## Calculated elastic constant C33 and basal-plane product of resistivity and mean free path of crystals of four elements

For 15 crystals of four elements, the elastic constant C33 and basal-plane product of resistivity and mean free path were calculated with PBEsol, using the unnamed code, and are given below. The mean atomic mass was obtained from the formula of each crystal, not from the calculations.

```
crystal	structure	mean atomic mass (u)	C33 (GPa)	basal-plane product of resistivity and mean free path (×10⁻¹⁶ Ω m²)
Nb2MoCN2	I4/mmm	53.63	586.31	4.9
CuAgIrRu	P3m1	116.18	332.10	5.9
HfTa2CN2	P3m1	96.74	477.96	6.5
TiAlCoPt	P4mm	82.22	293.71	7.6
HfTi2CN2	P-3m1	52.37	488.88	8.2
InAu2SnSb	P3m1	149.85	83.61	10.1
ZrTaNbRu3	P4mm	111.38	282.92	10.3
NbMo2CN2	P3m1	54.14	766.10	12.2
InAgAuPd	P3m1	131.52	194.62	12.7
In2Ni2SnSb	P-4m2	97.92	151.80	13.6
TaVMoP3	P3m1	70.13	435.69	15.3
Al3NiAgIr	P4mm	73.29	165.44	15.9
VWSi3Ge	P4mm	65.28	438.77	16.1
NbWSi3Ge	P4mm	72.27	437.10	17.2
Ta2WCN2	P-6m2	97.63	769.60	18.0
```

In most cases, a higher elastic constant C33 went with a lower mean atomic mass. Ta2WCN2 and TaVMoP3 went against this. With an elastic constant C33 of 769.60 GPa, Ta2WCN2 exceeded TaVMoP3, at 435.69 GPa, yet the mean atomic mass of Ta2WCN2 was 97.63 u and thus higher than the 70.13 u of TaVMoP3. Of the crystals in the table, Ta2WCN2 had the highest elastic constant C33, at 769.60 GPa, and InAu2SnSb the lowest, at 83.61 GPa.